### Crystals of four elements: calculated density, band gap and mean nearest-neighbour distance

For 9 crystals of four elements, the density, band gap and mean nearest-neighbour distance were calculated with LDA using GPAW 26.7.0, and the values are given below. It should be kept in mind that the mean atomic mass is given by the formula alone.

| crystal | density (g/cm³) | mean atomic mass (u) | band gap (eV) | mean nearest-neighbour distance (Å) |
|---|---|---|---|---|
| Y3ScPt4Sb4 (P-43m) | 9.92 | 131.59 | 0.62 | 2.75 |
| Lu2Au2GeSn (P3m1) | 12.80 | 155.87 | 0.00 | 2.74 |
| Mg2Cu2SnSb (P-4m2) | 6.18 | 69.36 | 0.00 | 2.63 |
| Ga2In4Sb3As3 (Pmn2_1) | 5.80 | 99.06 | 0.00 | 2.58 |
| W2MoSi5Ge (Fmm2) | 9.33 | 75.19 | 0.00 | 2.58 |
| TaWMoAs3 (Amm2) | 11.88 | 114.25 | 0.00 | 2.54 |
| TiAlWC (P-3m1) | 8.67 | 67.67 | 0.00 | 2.25 |
| Ti2GeSnC2 (P3m1) | 5.42 | 51.85 | 0.00 | 2.10 |
| Sr2TaGaO6 (I4/m) | 7.26 | 52.19 | 4.23 | 2.08 |

Of all entries, Lu2Au2GeSn has the highest density, at 12.80 g/cm³, while Ti2GeSnC2 has the lowest, at 5.42 g/cm³. A tendency is seen for the density to rise with the mean atomic mass: a higher mean atomic mass mostly goes with a higher density. Against the trend, a higher mean atomic mass is found for Ga2In4Sb3As3 than for TiAlWC (99.06 u and 67.67 u), whereas the density of Ga2In4Sb3As3 is lower: 5.80 g/cm³, compared with 8.67 g/cm³. Ga2In4Sb3As3 is the less dense of the two, although its atoms are heavier. This is explained by the room they take up: the volume per atom is 28.35 Å³ for Ga2In4Sb3As3, against 12.96 Å³ for TiAlWC. Since density is the mean atomic mass divided by the volume per atom, the larger volume outweighs the higher mass.

Measured band gaps are usually larger than those calculated with LDA. It is known that LDA usually gives volumes slightly smaller than measured, which leads to densities that are slightly too high.